## Calculated volume per atom and Fermi velocity of crystals of space group P4/mmm that contain arsenic

For 15 crystals of space group P4/mmm that contain arsenic, the table reports the volume per atom and Fermi velocity as calculated with PBEsol in VASP 6.6.1.

```
crystal	volume per atom (Å³)	mean Fermi velocity (×10⁵ m/s)
HfTiAsC	15.02	5.438
GaInAs2	20.85	9.178
Al2SbAs	20.81	6.465
YAlAs2	21.77	5.907
InAs	23.14	10.951
InTlAs2	24.23	7.934
TlAuAs2	22.16	8.223
Zn2AsH	13.96	8.939
InAuAs2	20.25	8.746
LiAs	15.74	13.521
AlTlAs2	21.44	8.549
ScAlAs2	19.31	5.924
LiAsSe2	19.19	3.487
In2SbAs	25.18	7.933
Cd2AsH	17.94	7.838
```

The table reveals no clear link between the Fermi velocity and the volume per atom. At 13.521 ×10⁵ m/s, the Fermi velocity of LiAs is the highest in the table. The lowest Fermi velocity belongs to LiAsSe2, with 3.487 ×10⁵ m/s.